Below are formation energy, shear modulus and elastic constant C11 of 18 crystals of three elements. None of the values is measured. They were computed in MACE 0.3.16 with MACE-MPA-0.

| crystal | structure | formation energy (eV/atom) | shear modulus (GPa) | C11 (GPa) |
|---|---|---|---|---|
| Y4InN5 | R-3m | -1.3353 | 98.3 | 299 |
| TiAl3Ir2 | P-3m1 | -0.4907 | 60.0 | 248 |
| LaMg2Ge2 | P-3m1 | -0.5083 | 25.6 | 87 |
| ZrHf3C4 | Pm-3m | -0.9864 | 199.9 | 556 |
| Zr2FePt3 | R-3m | -0.7376 | 86.0 | 344 |
| MoSiGe | I4mm | -0.3022 | 143.7 | 382 |
| ScNbSn4 | I422 | -0.2006 | 27.8 | 106 |
| Sc3SnB | Pm-3m | -0.5911 | 61.5 | 162 |
| MgSiN2 | P3m1 | -0.8829 | 43.3 | 234 |
| Ti4C3N | Pm-3m | -1.1084 | 209.8 | 611 |
| ZnHg2S3 | P3m1 | -0.3273 | 17.6 | 78 |
| CoCu2Ag | P6/mmm | 0.5426 | 34.4 | 158 |
| Ta5Nb5Si6 | I-4 | -0.6650 | 133.7 | 460 |
| Ti2Co3Ir3 | R-3m | -0.4617 | 117.0 | 425 |
| Li4ZnP2 | R-3m | -0.5596 | 15.3 | 73 |
| CaLi6Cl8 | Fm-3m | -2.0057 | 17.7 | 47 |
| HfRuB | P-62m | -0.7433 | 116.0 | 380 |
| Pb3SeS2 | P-3m1 | -0.5523 | 23.7 | 77 |

The shear modulus spans from 15.3 GPa for Li4ZnP2 to 209.8 GPa for Ti4C3N. The elastic constant C11 and the shear modulus tend to rise together. Crystals with a higher elastic constant C11 mostly have a higher shear modulus. Not every pair fits. For TiAl3Ir2, the elastic constant C11 is 248 GPa, higher than the 162 GPa of Sc3SnB. Its shear modulus of 60.0 GPa is lower than the 61.5 GPa of Sc3SnB.